# The band gaps of crystals of space group I-4m2 that contain sulfur

For this part of the work we calculated the band gaps of 8 crystals of space group I-4m2 that contain sulfur, using PBE as implemented in VASP, and the results are collected in the table below. The mean atomic mass in the table is not a result of the calculations but follows directly from the formula.

| crystal | mean atomic mass (u) | band gap (eV) |
|---|---|---|
| Mg2ZnS3 | 35.0 | 2.8 |
| Mg2Zn3S5 | 40.5 | 2.4 |
| Zn5Se2S3 | 58.1 | 1.5 |
| Zn3Cd2S5 | 58.1 | 1.4 |
| Zn2Cd3S5 | 62.8 | 1.3 |
| ZnCd2S3 | 64.4 | 1.2 |
| Cd5Se2S3 | 81.6 | 0.8 |
| CdHg2S3 | 101.6 | 0.0 |

The table suggests that a higher mean atomic mass goes, more often than not, with a smaller band gap. Taking the mean band gap separately, we obtain 0.9 eV for the 5 crystals that contain cadmium and 2.2 eV for all others.